# Formation energy and Fermi velocity in a set of crystals of the WC type

The table covers 10 crystals of the WC type. Its columns give the formation energy and Fermi velocity, computed with PBE in CP2K. The mean atomic mass is not a calculated result. It follows directly from the formula.

| crystal | formation energy (eV/atom) | mean Fermi velocity (×10⁵ m/s) | mean atomic mass (u) |
|---|---|---|---|
| NbC | −0.198 | 3.64 | 52.5 |
| CuRu | 0.325 | 3.56 | 82.3 |
| ScNb | 0.189 | 2.92 | 68.9 |
| MoC | −0.182 | 5.56 | 54.0 |
| TaC | −0.301 | 3.66 | 96.5 |
| ZrN | −1.419 | 3.15 | 52.6 |
| VC | −0.151 | 2.85 | 31.5 |
| WP | −0.432 | 6.68 | 107.4 |
| HfAl | −0.201 | 3.80 | 102.7 |
| CoAg | 0.432 | 3.96 | 83.4 |

Here mean atomic mass and Fermi velocity mostly rise together. A higher mean atomic mass usually comes with a higher Fermi velocity. ScNb is an exception. Its mean atomic mass is higher than that of NbC (68.9 u against 52.5 u). Yet its Fermi velocity is lower: 2.92 ×10⁵ m/s against 3.64 ×10⁵ m/s.